Here we give the effective electron mass, effective hole mass and band gap of 6 crystals that contain gallium. The values come from PBEsol calculations in FLEUR. The atomic positions and cells had been relaxed with r2SCAN before these runs. Unlike the other columns, the mean atomic mass follows directly from the formula.

```json
[
  {"crystal": "GaP", "structure": "wurtzite", "electron mass (mₑ)": 0.2, "mean atomic mass (u)": 50, "hole mass (mₑ)": 0.3, "band gap (eV)": 1.280},
  {"crystal": "Ga3In2P5", "structure": "R3m", "electron mass (mₑ)": 0.1, "mean atomic mass (u)": 59, "hole mass (mₑ)": 0.2, "band gap (eV)": 0.742},
  {"crystal": "HfGaAu", "structure": "half-Heusler", "electron mass (mₑ)": 0.4, "mean atomic mass (u)": 148, "hole mass (mₑ)": 0.7, "band gap (eV)": 0.561},
  {"crystal": "GaAg2BiO4", "structure": "P-3m1", "electron mass (mₑ)": 0.4, "mean atomic mass (u)": 70, "hole mass (mₑ)": 1.7, "band gap (eV)": 0.456},
  {"crystal": "VGaO4", "structure": "Cmmm", "electron mass (mₑ)": 0.7, "mean atomic mass (u)": 31, "hole mass (mₑ)": 1.7, "band gap (eV)": 0.410},
  {"crystal": "Al2Ga2SbAs3", "structure": "Cmm2", "electron mass (mₑ)": 0.1, "mean atomic mass (u)": 67, "hole mass (mₑ)": 0.1, "band gap (eV)": 0.383}
]
```

The table shows a trend. When the effective electron mass is larger, the effective hole mass is mostly larger too.